All 6 crystals that contain rubidium in the table were calculated in VASP 6.6.1 with LDA, and the formation energy, minimum direct gap and shear modulus given are the resulting values.

```
crystal             formation energy (eV/atom)  minimum direct gap (eV)  shear modulus (GPa)
RbKSn2O3 (R-3m)                          -1.69                     0.82                   25
RbYTe2 (R-3m)                            -1.42                     1.90                   20
Rb2TeCl6 (Fm-3m)                         -1.48                     2.54                   10
Cs2RbTaSe8 (I-42m)                       -0.72                     0.74                   10
RbKIBr (R3m)                             -1.87                     3.66                    8
Rb3ICl2 (P-6m2)                          -1.95                     3.23                    8
```

A larger minimum direct gap tends to go with a lower shear modulus, although not in every case. Comparing RbYTe2 and Cs2RbTaSe8 shows an exception. The minimum direct gap is larger for RbYTe2 (1.90 eV) than for Cs2RbTaSe8 (0.74 eV). The shear modulus, however, is higher for RbYTe2 (20 GPa) than for Cs2RbTaSe8 (10 GPa).